Work function, density of states near the Fermi level, surface energy and mean nearest-neighbour distance of films that contain silicon

The table below covers 18 films that contain silicon. The work function, density of states near the Fermi level, surface energy and mean nearest-neighbour distance in it were calculated with LDA, using VASP 6.6.1.

| crystal | crystal structure | film | work function (eV) | DOS within 0.2 eV of the Fermi level (states/eV per atom) | surface energy (J/m²) | mean nearest-neighbour distance (Å) |
|---|---|---|---|---|---|---|
| SrSi(100) | Cmcm | 9.4 Å | 3.4 | 0.68 | 1.1 | 2.7822 |
| LaMgSi(110) | I4_1md | 6.1 Å | 3.7 | 0.86 | 1.1 | 2.7363 |
| Hf2Si(101) | I4/mcm | 4.0 Å | 3.9 | 0.95 | 2.4 | 2.6763 |
| NaAlSi(100) | P4/nmm | 10.2 Å | 3.8 | 0.17 | 0.8 | 2.6741 |
| MgAl2InSi2(100) | Pmn2_1 | 7.9 Å | 4.3 | 0.43 | 0.9 | 2.6138 |
| TiSiGe(010) | Fdd2 | 6.4 Å | 4.2 | 0.99 | 2.1 | 2.5720 |
| SrSi2(110) | I4_1/amd | 7.7 Å | 3.6 | 0.46 | 0.9 | 2.5693 |
| W3Si4Ge2(110) | C2/m | 7.6 Å | 4.5 | 0.47 | 2.5 | 2.5219 |
| MoSiGe(110) | I4mm | 4.6 Å | 4.5 | 0.75 | 2.2 | 2.5050 |
| TiSi2(100) | Fddd | 5.9 Å | 4.0 | 0.71 | 2.5 | 2.4383 |
| PdSi(001) | Pnma | 6.0 Å | 4.8 | 0.47 | 1.9 | 2.3955 |
| NiIr2Si6(100) | Immm | 5.9 Å | 5.1 | 0.49 | 1.7 | 2.3301 |
| NiPdSiGe(010) | Pmc2_1 | 5.9 Å | 4.6 | 0.54 | 1.9 | 2.3267 |
| Ni2PdPtSi2(11-20) | P3m1 | 7.7 Å | 5.1 | 0.51 | 1.9 | 2.3160 |
| NiSi2(111) | fluorite | 12.4 Å | 4.7 | 0.31 | 1.3 | 2.3011 |
| TiVCo2Si2(010) | P2_1/m | 5.4 Å | 4.9 | 1.25 | 3.2 | 2.2856 |
| Co3Ni2Si10(001) | C2/m | 8.0 Å | 5.3 | 0.49 | 2.2 | 2.2736 |
| NiSi(100) | Pnma | 7.6 Å | 5.0 | 0.56 | 2.6 | 2.2465 |

If you sort by work function, the mean nearest-neighbour distance mostly goes down, so a larger work function tends to come with a smaller mean nearest-neighbour distance. If you compare Hf2Si(101) with SrSi2(110), it goes against the trend. Hf2Si(101) has the larger work function (3.9 eV against 3.6 eV), and still its mean nearest-neighbour distance (2.6763 Å) is larger than that of SrSi2(110) (2.5693 Å). Averaged over the 6 crystals that contain nickel, the work function is 5.0 eV, while the others come to 4.1 eV.